### Summary of density and volume per atom for crystals that contain oxygen

The table lists the density and volume per atom of 10 crystals that contain oxygen, calculated with PBE in the unnamed plane-wave code. Unlike the other columns, the mean atomic mass was fixed by the formula alone.

```
crystal  structure  density (g/cm³)  volume per atom (Å³)  mean atomic mass (u)
Hf2SnO6      P-3m1             9.46                  11.2                  63.5
LiHf2O2     P6/mmm             7.08                  18.6                  79.2
CuO             P1             6.92                   9.6                  39.8
BaO      NiAs type             6.09                  20.9                  76.7
Ti2O     CdI2 type             5.02                  12.3                  37.2
ZnO           I4cm             4.90                  13.8                  40.7
Zn2SbO4     P4/mmm             4.55                  16.5                  45.2
TaAl3O      P6/mmm             4.40                  21.0                  55.6
K2TaO3      P6/mmm             4.31                  19.7                  51.2
CO2       fluorite             3.20                   7.6                  14.7
```

The volume per atom ranged from 7.6 Å³ for CO2 to 21.0 Å³ for TaAl3O. Crystals with a higher mean atomic mass mostly had a larger volume per atom as well. One exception was Hf2SnO6: its mean atomic mass was higher than that of Zn2SbO4 (63.5 u against 45.2 u), yet its volume per atom was smaller (11.2 Å³ against 16.5 Å³). A further exception appeared when LiHf2O2 was compared with TaAl3O. Despite the higher mean atomic mass of LiHf2O2 (79.2 u, against 55.6 u for TaAl3O), the volume per atom of LiHf2O2 came out smaller: 18.6 Å³ for LiHf2O2 and 21.0 Å³ for TaAl3O.